Crystals of space group P6_3mc that contain nitrogen: band gap, density and mean nearest-neighbour distance

This table holds band gap, density and mean nearest-neighbour distance of 17 crystals of space group P6_3mc that contain nitrogen. Each value is an r2SCAN result from VASP.

```json
[
  {"crystal": "RuWCN", "band gap (eV)": 0.00, "density (g/cm³)": 12.2, "mean nearest-neighbour distance (Å)": 2.055},
  {"crystal": "WMo3N4", "band gap (eV)": 0.00, "density (g/cm³)": 10.8, "mean nearest-neighbour distance (Å)": 2.145},
  {"crystal": "TaRuCN", "band gap (eV)": 0.00, "density (g/cm³)": 10.2, "mean nearest-neighbour distance (Å)": 2.023},
  {"crystal": "MoN", "band gap (eV)": 0.00, "density (g/cm³)": 9.0, "mean nearest-neighbour distance (Å)": 2.143},
  {"crystal": "CrN", "band gap (eV)": 0.00, "density (g/cm³)": 6.7, "mean nearest-neighbour distance (Å)": 1.973},
  {"crystal": "Ga2InN3", "band gap (eV)": 0.92, "density (g/cm³)": 6.4, "mean nearest-neighbour distance (Å)": 1.974},
  {"crystal": "Ga3InN4", "band gap (eV)": 1.51, "density (g/cm³)": 6.4, "mean nearest-neighbour distance (Å)": 1.978},
  {"crystal": "AlIn3N4", "band gap (eV)": 0.96, "density (g/cm³)": 6.3, "mean nearest-neighbour distance (Å)": 1.987},
  {"crystal": "AlGaInN3", "band gap (eV)": 1.32, "density (g/cm³)": 5.6, "mean nearest-neighbour distance (Å)": 1.944},
  {"crystal": "AlGa2N3", "band gap (eV)": 2.97, "density (g/cm³)": 5.2, "mean nearest-neighbour distance (Å)": 1.918},
  {"crystal": "NaSnN", "band gap (eV)": 1.50, "density (g/cm³)": 4.9, "mean nearest-neighbour distance (Å)": 2.296},
  {"crystal": "CuCNO", "band gap (eV)": 1.70, "density (g/cm³)": 3.6, "mean nearest-neighbour distance (Å)": 1.350},
  {"crystal": "CuSeCN", "band gap (eV)": 2.17, "density (g/cm³)": 3.6, "mean nearest-neighbour distance (Å)": 1.510},
  {"crystal": "AlB3N4", "band gap (eV)": 5.57, "density (g/cm³)": 3.4, "mean nearest-neighbour distance (Å)": 1.619},
  {"crystal": "Sc2BN3", "band gap (eV)": 2.39, "density (g/cm³)": 3.3, "mean nearest-neighbour distance (Å)": 1.828},
  {"crystal": "CuCSN", "band gap (eV)": 2.17, "density (g/cm³)": 3.0, "mean nearest-neighbour distance (Å)": 1.469},
  {"crystal": "LiCSN", "band gap (eV)": 4.61, "density (g/cm³)": 1.3, "mean nearest-neighbour distance (Å)": 1.476}
]
```

Mostly, the band gap is smaller in crystals whose density is higher. AlGa2N3 and CuCNO go against this. AlGa2N3 has the higher density (5.2 g/cm³ against 3.6 g/cm³), yet its band gap is larger: 2.97 eV against 1.70 eV.